We calculate the density and mean nearest-neighbour distance of 12 crystals of four elements with MACE-MPA-0+D3(BJ), using MACE, and collect the results in the table below. The mean atomic mass is not a result of the calculations. It follows directly from the formula.

| crystal | mean atomic mass (u) | density (g/cm³) | mean nearest-neighbour distance (Å) |
|---|---|---|---|
| Mg4HfTiS8 (P222_1) | 41 | 3.4 | 2.4248 |
| AlGaIn3P5 (R3m) | 60 | 4.2 | 2.4398 |
| LaMgScO4 (I4mm) | 39 | 5.3 | 1.9772 |
| CdHgI2Br2 (P-4m2) | 121 | 5.5 | 2.7446 |
| Sb8Te5SeS6 (Pm) | 94 | 5.5 | 2.6690 |
| InAgTeS (Cc) | 96 | 5.6 | 2.5793 |
| Sb2TeSeS (P2_1/m) | 96 | 5.8 | 2.7751 |
| YSb2BrO4 (P4/mmm) | 60 | 6.2 | 2.3446 |
| ZrTiPb2O6 (Fm-3m) | 65 | 8.0 | 2.1601 |
| ScTaPb2O6 (Pmm2) | 74 | 8.8 | 2.0669 |
| HfTiPb2O6 (I4mm) | 74 | 9.1 | 2.0746 |
| La2Pt2BiSb (P-4m2) | 166 | 10.5 | 2.9322 |

La2Pt2BiSb has the largest mean nearest-neighbour distance in the table, 2.9322 Å, and LaMgScO4 has the smallest, 1.9772 Å. As the mean atomic mass rises, the mean nearest-neighbour distance tends to rise too.

ScTaPb2O6 and Mg4HfTiS8 go against the tendency. The mean atomic mass of ScTaPb2O6 is higher (74 u, compared with 41 u), and still its mean nearest-neighbour distance is smaller: 2.0669 Å compared with 2.4248 Å. Compare HfTiPb2O6 and AlGaIn3P5 as well. Of the two, HfTiPb2O6 shows the higher mean atomic mass, 74 u against 60 u, and still its mean nearest-neighbour distance of 2.0746 Å is smaller than the 2.4398 Å of AlGaIn3P5.